The table lists the band gaps of 8 crystals that contain bismuth, calculated with r2SCAN+rVV10 in the unnamed code. The mean atomic mass given in the table is obtained from the formula, not from the calculations.

```
crystal               mean atomic mass (u)  band gap (eV)
Bi2Te3 (tetradymite)                 160.2           0.68
Bi2Se3 (tetradymite)                 131.0           0.60
BiTe (Fm-3m)                         168.3           0.00
Bi2TeSe2 (R-3m)                      140.7           0.97
CaBi2 (Cmcm)                         152.7           0.00
BiVO4 (I4_1/amd)                      54.0           2.86
Bi2Te2Se (R-3m)                      150.4           0.51
BiVO4 (I4_1/a)                        54.0           2.37
```

- For the 4 crystals that contain tellurium, the mean band gap is 0.54 eV. The rest have a mean of 1.46 eV.
- There is a tendency for the mean atomic mass to be lower in crystals whose band gap is larger.
- One exception is Bi2Te3. Its band gap is larger than that of Bi2Te2Se (0.68 eV against 0.51 eV), but its mean atomic mass, 160.2 u, is higher than that of Bi2Te2Se, 150.4 u.